Computed mean nearest-neighbour distance and density of crystals that contain carbon

The data cover 13 crystals that contain carbon. Their mean nearest-neighbour distance and density were computed in SIESTA at the PBEsol level.

```json
[
  {"crystal": "TiCrC", "structure": "R3m", "mean nearest-neighbour distance (Å)": 1.9955, "density (g/cm³)": 5.580},
  {"crystal": "TaNb2V3C6", "structure": "P-6", "mean nearest-neighbour distance (Å)": 2.0397, "density (g/cm³)": 7.369},
  {"crystal": "NbAlC", "structure": "P4/nmm", "mean nearest-neighbour distance (Å)": 2.0843, "density (g/cm³)": 5.559},
  {"crystal": "NbVCN", "structure": "P3m1", "mean nearest-neighbour distance (Å)": 2.1091, "density (g/cm³)": 7.240},
  {"crystal": "Ti2Ta3C5", "structure": "C2/m", "mean nearest-neighbour distance (Å)": 2.1761, "density (g/cm³)": 10.944},
  {"crystal": "HfWCN", "structure": "P3m1", "mean nearest-neighbour distance (Å)": 2.2070, "density (g/cm³)": 14.566},
  {"crystal": "Ta3P2C", "structure": "Amm2", "mean nearest-neighbour distance (Å)": 2.2458, "density (g/cm³)": 11.031},
  {"crystal": "Si9Ge2C", "structure": "P3m1", "mean nearest-neighbour distance (Å)": 2.2607, "density (g/cm³)": 2.976},
  {"crystal": "Zr4WC5", "structure": "R-3m", "mean nearest-neighbour distance (Å)": 2.2839, "density (g/cm³)": 8.306},
  {"crystal": "Ta2GaC", "structure": "P6_3/mmc", "mean nearest-neighbour distance (Å)": 2.3250, "density (g/cm³)": 13.116},
  {"crystal": "ScGa3C", "structure": "Pm-3m", "mean nearest-neighbour distance (Å)": 2.3463, "density (g/cm³)": 5.430},
  {"crystal": "In2TeC", "structure": "R3m", "mean nearest-neighbour distance (Å)": 2.3774, "density (g/cm³)": 6.163},
  {"crystal": "Sc6In2CN", "structure": "Fm-3m", "mean nearest-neighbour distance (Å)": 2.4161, "density (g/cm³)": 4.887}
]
```

The largest value of the mean nearest-neighbour distance is 2.4161 Å, for Sc6In2CN. The smallest is 1.9955 Å, for TiCrC. The density varies without a clear pattern when the crystals are compared by mean nearest-neighbour distance. The mean nearest-neighbour distance is almost equal for Ta3P2C (2.2458 Å) and Si9Ge2C (2.2607 Å). The density is 11.031 g/cm³ for Ta3P2C and 2.976 g/cm³ for Si9Ge2C.